### Crystals that contain platinum: shortest interatomic distance, volume per atom and density

In this experiment 6 crystals that contain platinum were calculated with r2SCAN in the unnamed plane-wave code, and their shortest interatomic distance, volume per atom and density are set out below. The mean atomic mass is fixed by the composition and is not an outcome of the calculations.

| crystal | shortest distance (Å) | volume per atom (Å³) | mean atomic mass (u) | density (g/cm³) |
|---|---|---|---|---|
| PtGe (Pnma) | 2.48 | 16.4 | 133.9 | 13.54 |
| FePt (P4/mmm) | 2.68 | 13.9 | 125.5 | 14.97 |
| Cs2PtH6 (Fm-3m) | 1.64 | 20.1 | 51.9 | 4.29 |
| PtTe (zinc blende) | 2.59 | 26.7 | 161.3 | 10.04 |
| CoPt (P4/mmm) | 2.66 | 13.4 | 127.0 | 15.79 |
| PtS (NiAs type) | 2.55 | 16.6 | 113.6 | 11.37 |

PtTe shows the largest volume per atom in the table (26.7 Å³), CoPt the smallest (13.4 Å³). The volume per atom and the density broadly run against each other: crystals whose volume per atom is larger mostly have a lower density. A departure from this is found for PtTe and Cs2PtH6. Although the volume per atom of PtTe is larger (26.7 Å³ versus 20.1 Å³), its density is higher (10.04 g/cm³ versus 4.29 g/cm³). Because the atoms of PtTe are heavier on average than those of Cs2PtH6, at 161.3 u compared with 51.9 u, PtTe is the denser of the two in spite of its larger volume per atom.